# Comparing films that contain iodine by band gap and ionisation energy

The table below lists the band gap and ionisation energy of 9 films that contain iodine. All values were calculated with LDA in GPAW. Before these calculations, the structures had been relaxed with a different method, PBEsol.

```json
[
  {"crystal": "LiI(110)", "crystal structure": "–", "film": "10 Å, Li at the surface", "band gap (eV)": 3.44, "ionisation energy (eV)": 5.855},
  {"crystal": "Cd2PI(11-20)", "crystal structure": "R3m", "film": "6.5 Å", "band gap (eV)": 1.50, "ionisation energy (eV)": 5.571},
  {"crystal": "TlI(110)", "crystal structure": "–", "film": "15 Å, Tl at the surface", "band gap (eV)": 1.46, "ionisation energy (eV)": 5.512},
  {"crystal": "PtI2(001)", "crystal structure": "P2_1/c", "film": "6.7 Å", "band gap (eV)": 0.33, "ionisation energy (eV)": 5.476},
  {"crystal": "Na4H2ICl(11-20)", "crystal structure": "–", "film": "7 Å, I at the surface", "band gap (eV)": 3.14, "ionisation energy (eV)": 5.457},
  {"crystal": "Hg2AsI(11-20)", "crystal structure": "R3m", "film": "9.0 Å", "band gap (eV)": 1.29, "ionisation energy (eV)": 5.405},
  {"crystal": "Na2Li3I5(110)", "crystal structure": "–", "film": "10 Å, Na at the surface", "band gap (eV)": 3.06, "ionisation energy (eV)": 5.284},
  {"crystal": "CsTlICl(110)", "crystal structure": "P4mm", "film": "6.8 Å", "band gap (eV)": 3.17, "ionisation energy (eV)": 5.124},
  {"crystal": "InI(010)", "crystal structure": "Cmcm", "film": "18.7 Å", "band gap (eV)": 1.25, "ionisation energy (eV)": 4.810}
]
```

At 5.855 eV, the ionisation energy of LiI(110) is the highest in this set, while InI(010) has the lowest ionisation energy, 4.810 eV. In this table, the band gap and the ionisation energy show no clear relation to each other.